# Calculated band gap, ionisation energy and electron affinity of films that contain nitrogen

For 9 films that contain nitrogen, the band gap, ionisation energy and electron affinity were calculated with LDA, using GPAW. The values are given in the table below. The crystal structures had been relaxed with r2SCAN before these calculations.

| crystal | crystal structure | film | band gap (eV) | ionisation energy (eV) | electron affinity (eV) |
|---|---|---|---|---|---|
| InN(10-10) | wurtzite | 9.2 Å | 0.32 | 5.5 | 5.13 |
| Si3N4(0001) | P6_3/m | 4.4 Å | 1.30 | 6.1 | 4.78 |
| Al2GaN3(11-20) | P-3m1 | 8.7 Å | 0.60 | 5.0 | 4.36 |
| Ga3AlN4(010) | Cm | 6.3 Å | 2.07 | 6.2 | 4.11 |
| AlGa2N3(100) | Cmc2_1 | 14.2 Å | 2.38 | 6.2 | 3.86 |
| Ga2AsN(11-20) | R3m | 3.6 Å | 1.97 | 5.7 | 3.71 |
| GaBN2(11-20) | P3m1 | 8.6 Å | 2.16 | 5.5 | 3.35 |
| AlBN2(11-20) | P3m1 | 7.1 Å | 2.53 | 5.3 | 2.74 |
| AlN(001) | rock salt | 18.2 Å | 3.45 | 5.0 | 1.56 |

For most entries, a larger band gap is accompanied by a smaller electron affinity. An exception is found in Si3N4(0001) and Al2GaN3(11-20): Si3N4(0001) has the larger band gap of the two (1.30 eV against 0.60 eV), yet its electron affinity is larger than that of Al2GaN3(11-20) (4.78 eV against 4.36 eV). AlN(001) is found to have the largest band gap in the table (3.45 eV), while InN(10-10) has the smallest (0.32 eV).